Calculations with PBEsol in GPAW 26.7.0 gave the net spin moment per atom and Debye temperature of 11 crystals of the CsCl type, which are collected in the table.

| crystal | net moment per atom (μB) | elastic Debye temperature (K) |
|---|---|---|
| MnRh | 2.0 | 436 |
| MnFe | 1.5 | 555 |
| CoGe | 0.4 | 292 |
| FeCo | 2.3 | 515 |
| FeRh | 2.1 | 414 |
| TaFe | 0.4 | 323 |
| CoSn | 0.3 | 177 |
| VFe | 0.4 | 429 |
| HfMn | 0.4 | 317 |
| CePt | 0.4 | 129 |
| ZrV | 1.0 | 272 |

In general, the net spin moment per atom is larger where the Debye temperature is higher. Against the tendency, TaFe shows a higher Debye temperature than ZrV (323 K against 272 K) together with a smaller net spin moment per atom (0.4 μB against 1.0 μB).